We report calculated maximum shift of a host atom, defect formation energy and outward shift of the neighbours for 18 nitrogen vacancies in crystals that contain nitrogen. Calculations used MACE-MPA-0 in MACE.

| crystal | crystal structure | defect | max. shift of a host atom (Å) | defect formation energy (eV) | mean outward shift of neighbours (Å) |
|---|---|---|---|---|---|
| Si2GeN4 | Imma | N vacancy (next to 1 Ge and 3 Si), cell of 27 atoms | 0.7 | 3.916 | -0.051 |
| TaWMo2N4 | P3m1 | N vacancy (next to 1 Mo and 3 W), cell of 31 atoms | 0.4 | 1.093 | -0.332 |
| Ga3InN4 | Pm | N vacancy (site 3 of 4), cell of 31 atoms | 0.4 | 2.659 | -0.086 |
| SiGe4SnN8 | I-4 | N vacancy (next to 2 Ge and 1 Si), cell of 27 atoms | 0.3 | 2.083 | 0.076 |
| Sc5Al2N7 | C2/m | N vacancy (site 2 of 4), cell of 41 atoms | 0.2 | 2.889 | 0.123 |
| HfGe5N8 | I-4 | N vacancy (next to 3 Ge), cell of 27 atoms | 0.2 | 1.383 | -0.027 |
| AlGaPN | P3m1 | N vacancy (next to 1 Al and 3 Ga), cell of 35 atoms | 0.2 | 2.922 | -0.023 |
| Ta2NbN3 | Pmm2 | N vacancy (site 2 of 4), cell of 23 atoms | 0.2 | 2.160 | -0.040 |
| Ga3AlN4 | Pm | N vacancy (site 1 of 4), cell of 31 atoms | 0.2 | 4.508 | -0.075 |
| AlBN2 | R3m | N vacancy (next to 1 B), cell of 27 atoms | 0.2 | 4.337 | 0.084 |
| ZrHfCN | P3m1 | N vacancy, cell of 35 atoms | 0.1 | 2.955 | 0.061 |
| Zr2Hf2NbN5 | R3m | N vacancy (next to 3 Hf and 3 Nb), cell of 39 atoms | 0.1 | 2.072 | -0.050 |
| ScAlN2 | P3m1 | N vacancy (next to 3 Al and 1 Sc), cell of 35 atoms | 0.1 | 4.443 | -0.043 |
| ScGaIn4N6 | C2/m | N vacancy (next to 1 Ga, 3 In and 2 Sc), cell of 23 atoms | 0.1 | 1.777 | 0.011 |
| YN | rock salt | N vacancy, cell of 31 atoms | 0.1 | -0.372 | 0.107 |
| HfWN2 | P-6m2 | N vacancy, cell of 35 atoms | 0.1 | 2.033 | -0.060 |
| Si3N4 | P31c | N vacancy (site 4 of 4), cell of 27 atoms | 0.1 | 2.617 | -0.097 |
| YSc2InN4 | R3m | N vacancy (next to 3 In and 3 Y), cell of 31 atoms | 0.1 | 1.948 | 0.021 |

No clear relation between maximum shift of a host atom and outward shift of the neighbours is apparent in this set. The outward shift of the neighbours of the N vacancy in Sc5Al2N7, 0.123 Å, is the maximum of the set. The minimum, -0.332 Å, belongs to the N vacancy in TaWMo2N4. The defect energies refer to neutral defects, with atoms exchanged with the pure elements.